# Table of median optical transition energy and refractive index at 193 nm for crystals that contain gallium

For 13 crystals that contain gallium the median optical transition energy and refractive index at 193 nm were computed with r2SCAN, using VASP, and the results are listed below.

```
crystal            structure  median optical transition energy (eV)  refractive index at 193 nm
AlGaSbAs                Pmm2                                   3.94                        1.06
GaAs                wurtzite                                   4.15                        1.36
Ga2InAgS4               I4/m                                   4.43                        2.02
Ga2TeS2               I4_1md                                   5.64                        2.03
AlGaAu2Se4               I-4                                   3.68                        2.24
GaIn3S6                   P1                                   6.10                        2.32
Sc3Ga5N8               I-4m2                                   6.51                        2.34
Al3GaC3                   Pm                                   6.10                        2.38
Sc3GaN4                P-43m                                   6.14                        2.38
GdGaO3      cubic perovskite                                   8.40                        2.50
Ga3InS6                   P1                                   6.33                        2.51
ScGa3N4                P-43m                                   6.79                        2.72
Mg2GaAgS4              I-42m                                   7.05                        2.72
```

On the whole, the refractive index at 193 nm rises along with the median optical transition energy: where the median optical transition energy is higher, the refractive index at 193 nm is usually higher too. An example that does not fit is GaAs against AlGaAu2Se4: 4.15 eV against 3.68 eV in median optical transition energy, but 1.36 against 2.24 in refractive index at 193 nm, so the refractive index at 193 nm of GaAs is lower. ScGa3N4 and GdGaO3 break the pattern as well. Although GdGaO3 has the higher median optical transition energy (8.40 eV, compared with 6.79 eV for ScGa3N4), its refractive index at 193 nm of 2.50 is lower than the 2.72 of ScGa3N4. Looking at the median optical transition energy, the range runs from 3.68 eV for AlGaAu2Se4 up to 8.40 eV for GdGaO3. Splitting the table helps here: the 3 crystals that contain aluminium average 4.57 eV in median optical transition energy, the others 6.15 eV.